### Density, maximum zone-centre phonon frequency without LO shift, minimum optical phonon frequency and mean nearest-neighbour distance calculated for crystals of space group P6/mmm

This table records the calculated density, maximum zone-centre phonon frequency without LO shift, minimum optical phonon frequency and mean nearest-neighbour distance for 6 crystals of space group P6/mmm. All calculations were done with PW91 in SIESTA 5.4.2.

```
crystal  density (g/cm³)  max. phonon at Γ, no LO shift (cm⁻¹)  min. optical phonon at Γ (cm⁻¹)  mean nearest-neighbour distance (Å)
WS3                4.175                                457.79                           −111.3                                 2.34
WSe3               5.303                                255.98                            −88.8                                 2.48
ZrB2               6.054                                780.43                            442.8                                 2.07
WO3                6.291                                964.31                           −278.1                                 1.92
HfB2              11.063                                805.44                            440.2                                 2.05
TaB2              12.115                                812.73                            400.6                                 2.01
```

Crystals with a higher maximum zone-centre phonon frequency without LO shift mostly had a higher density as well. The tendency did not hold for WS3 and WSe3. Although the maximum zone-centre phonon frequency without LO shift of WS3 was higher (457.79 cm⁻¹, compared with 255.98 cm⁻¹), its density came out lower (4.175 g/cm³, compared with 5.303 g/cm³).

The 3 crystals that contain boron had a mean density of 9.744 g/cm³, against 5.256 g/cm³ for the remaining crystals. Along WO3 6.291 g/cm³, WS3 4.175 g/cm³, WSe3 5.303 g/cm³, where only one element changed, going down its group, the density showed no steady rise or fall.

We listed imaginary phonon frequencies as negative numbers in the table. A negative frequency therefore meant that the structure was not stable in this form.